**Crystals that contain boron: formation energy and band gap**

Here you will find 12 crystals that contain boron, each with its formation energy and band gap as calculated in CP2K at the PBE+D3 level.

\begin{tabular}{lrr}
\hline
crystal & formation energy (eV/atom) & band gap (eV) \\
\hline
B4SbAs3 (P-43m) & 0.138 & 1.1 \\
AlBSbAs (R3m) & 0.031 & 0.8 \\
AlBSb2 (P3m1) & 0.309 & 0.0 \\
Al2B2AsN3 (Pmm2) & -0.411 & 1.1 \\
Al5B2As5P2 (R3m) & -0.255 & 0.5 \\
Ga2BSbAs2 (Cm) & -0.023 & 0.0 \\
Ba3Mg2ZnB3O9F3 (R3) & -2.835 & 4.0 \\
AlBP2 (P1) & -0.305 & 0.8 \\
Ba2HgB2O6 (R-3m) & -2.268 & 1.4 \\
AlB5N6 (P-62m) & -1.122 & 3.4 \\
In2BP3 (I-4m2) & 0.016 & 0.3 \\
Cd4B3SbO10 (Cm) & -1.689 & 1.9 \\
\hline
\end{tabular}

The 3 crystals that contain oxygen have a mean band gap of 2.4 eV, the others one of 0.9 eV. As a rule, the band gap goes down as the formation energy goes up, though not in every case. It does not hold for B4SbAs3 and Al5B2As5P2. Here the crystal with the higher formation energy, B4SbAs3 (0.138 eV/atom against -0.255 eV/atom), is also the one whose band gap is larger (1.1 eV against 0.5 eV). The same break in the trend shows up for AlBSbAs and Ga2BSbAs2. Although AlBSbAs has the higher formation energy of the two (0.031 eV/atom versus -0.023 eV/atom), its band gap (0.8 eV) is larger than that of Ga2BSbAs2 (0.0 eV). As a rule, PBE+D3 gives band gaps that are somewhat smaller than the measured ones. Calculations of this kind do not show whether all of these crystals can actually be made, and some of them exist only on paper.